The band gaps of 7 crystals that contain oxygen are given below. These values come from calculations with LDA in GPAW. Before these calculations, all structures had been relaxed with PBEsol. The calculations do not produce the mean atomic mass. That value is fixed by the composition of each crystal.

| crystal | structure | mean atomic mass (u) | band gap (eV) |
|---|---|---|---|
| Ba2LaTaO6 | C2/m | 69.05 | 3.538 |
| Mg3ZnO4 | Cmmm | 25.29 | 3.363 |
| CaMg2Hg3O6 | C2/m | 65.54 | 2.034 |
| LiO | P-6m2 | 11.47 | 1.603 |
| Nb2O5 | I4/mmm | 37.97 | 0.953 |
| MgAgBO3 | P6_3/mmc | 31.83 | 0.501 |
| CdFeO2 | P4/mmm | 50.06 | 0.000 |

For Ba2LaTaO6 the band gap is 3.538 eV, the largest value in the table. For CdFeO2 it is 0.000 eV, the smallest value. Does the mean atomic mass follow the band gap? For these crystals, no clear pattern emerges.